Comparison of crystals that contain gallium by calculated minimum direct gaps

The table collects the calculated minimum direct gaps of 13 crystals that contain gallium, obtained with r2SCAN+rVV10 as implemented in VASP. The crystal structures had previously been relaxed with PBEsol. Unlike the other quantities, the mean atomic mass was not calculated but derived from the formula.

| crystal | structure | mean atomic mass (u) | minimum direct gap (eV) |
|---|---|---|---|
| Ga4Sb3P | Pmm2 | 84 | 0.33 |
| AlGaInAs3 | P3m1 | 73 | 0.58 |
| Al2Ga3Sb3P2 | Cm | 69 | 0.71 |
| AlGaBi2O6 | R3 | 61 | 3.57 |
| ScGa2In3N6 | Cm | 51 | 1.16 |
| GaInO3 | R3c | 47 | 2.42 |
| LuScGa2O6 | P-3m1 | 46 | 3.60 |
| AlGaIn2O6 | P-6m2 | 42 | 2.78 |
| Ga2O3 | R-3c | 37 | 3.66 |
| MgScGa3CdO8 | R3m | 37 | 3.00 |
| Al2GaInN4 | P3m1 | 37 | 1.52 |
| Al3Ga2N5 | R3m | 29 | 3.35 |
| Al3GaO6 | R-3 | 25 | 5.60 |

- The minimum direct gap is largest for Al3GaO6 (5.60 eV) and smallest for Ga4Sb3P (0.33 eV).
- An inverse relation between minimum direct gap and mean atomic mass is seen: the crystals with a larger minimum direct gap mostly show a lower mean atomic mass.
- One deviation is seen for AlGaBi2O6 compared with Al2GaInN4: the minimum direct gap is larger for AlGaBi2O6 (3.57 eV) than for Al2GaInN4 (1.52 eV), whereas the mean atomic mass of AlGaBi2O6 (61 u) is higher than that of Al2GaInN4 (37 u).
- A further exception is given by LuScGa2O6 and MgScGa3CdO8: LuScGa2O6 has the larger minimum direct gap (3.60 eV against 3.00 eV), yet its mean atomic mass of 46 u is higher than that of MgScGa3CdO8 (37 u).
- When the table is divided into the 7 crystals that contain oxygen and the others, mean minimum direct gaps of 3.52 eV and 1.27 eV are found, respectively.